Calculated median optical transition energy, onset of strong absorption, refractive index at 193 nm and minimum direct gap across crystals that contain sulfur

We computed median optical transition energy, onset of strong absorption, refractive index at 193 nm and minimum direct gap with r2SCAN+D3(BJ) in VASP for 7 crystals that contain sulfur, and the table gives the results.

```
crystal  structure  median optical transition energy (eV)  onset of absorption above 10 per μm (eV)  refractive index at 193 nm  minimum direct gap (eV)
SnS2      P6_3/mmc                                    5.1                                       2.0                       2.670                     0.59
ZrS2      P6_3/mmc                                    4.9                                       1.5                       2.148                     1.11
HfS2      P6_3/mmc                                    5.6                                       1.7                       2.523                     1.24
Zr2PtS6      P-31m                                    3.7                                       1.7                       1.827                     1.56
ZrS2     CdI2 type                                    4.6                                       2.0                       2.134                     1.81
SnS2        P6_3mc                                    5.9                                       2.8                       2.499                     1.88
SiS2     CdI2 type                                    6.9                                       4.1                       3.587                     2.35
```

The highest refractive index at 193 nm in the table belongs to SiS2 (3.587), the lowest to Zr2PtS6 (1.827). There is a clear tendency in the table for a higher median optical transition energy to come with a higher refractive index at 193 nm. Look at SnS2 (P6_3mc) and SnS2 (P6_3/mmc) to see that the rule is not strict: SnS2 (P6_3mc) has a higher median optical transition energy (5.9 eV against 5.1 eV), but a lower refractive index at 193 nm (2.499 against 2.670). If we split the table, the 3 crystals that contain zirconium average 2.036 in refractive index at 193 nm, the remaining ones 2.820.